What you see in the table are the maximum atomic spin moment and gap between filled and empty levels of 12 point defects in crystals that contain tin, calculated with r2SCAN using the unnamed plane-wave code. One thing to keep in mind is that the structures were relaxed with PBEsol before these calculations were done.

| crystal | crystal structure | defect | max. spin moment of an atom (μB) | gap between filled and empty levels (eV) |
|---|---|---|---|---|
| HfSnO4 | P-42_1m | Hf vacancy, cell of 47 atoms | 0.598 | 0.02 |
| SnO2 | P4_2/mnm | Sn vacancy, cell of 23 atoms | 0.574 | 0.00 |
| Mg2SnS3 | P-3m1 | Br-doped, cell of 54 atoms | 0.071 | 0.18 |
| Ba2ZrSnO6 | P4/mmm | N-doped, cell of 40 atoms | 0.644 | 1.17 |
| Na6WSnO8 | P2 | Na vacancy (site 2 of 6), cell of 31 atoms | 0.270 | 0.00 |
| Ga4SiSnO10 | Amm2 | 10% N | 0.630 | 0.86 |
| Na4SnO4 | P-1 | Sn vacancy, cell of 35 atoms | 0.907 | 1.02 |
| Zr2HfSnS2O6 | Fmm2 | Cu-doped, cell of 24 atoms | 0.605 | 0.88 |
| CuSnF6 | P-1 | Pb-doped, cell of 32 atoms | 0.842 | 0.61 |
| MgScGaSnN4 | Pm | Si-doped, +3.6% biaxial strain in the (100) plane, cell of 32 atoms | 0.232 | 0.59 |
| ZrHf2Sn3N8 | P1 | N vacancy (site 5 of 8), cell of 27 atoms | 0.097 | 0.11 |
| Ba2TiSnO6 | Amm2 | Ba vacancy, cell of 29 atoms | 0.169 | 0.00 |

- Roughly speaking, the crystals that have the larger maximum atomic spin moment are also the ones with the larger gap between filled and empty levels, though there are exceptions.
- Not every pair fits. For the Sn vacancy in SnO2 the maximum atomic spin moment is 0.574 μB and for Br-doped Mg2SnS3 it is 0.071 μB, so the Sn vacancy in SnO2 is ahead there. Its gap between filled and empty levels, however, is smaller: 0.00 eV for the Sn vacancy in SnO2, 0.18 eV for Br-doped Mg2SnS3.
- For the Hf vacancy in HfSnO4 and Cu-doped Zr2HfSnS2O6 the maximum atomic spin moment is almost equal, 0.598 μB versus 0.605 μB. The gap between filled and empty levels is not: 0.02 eV versus 0.88 eV.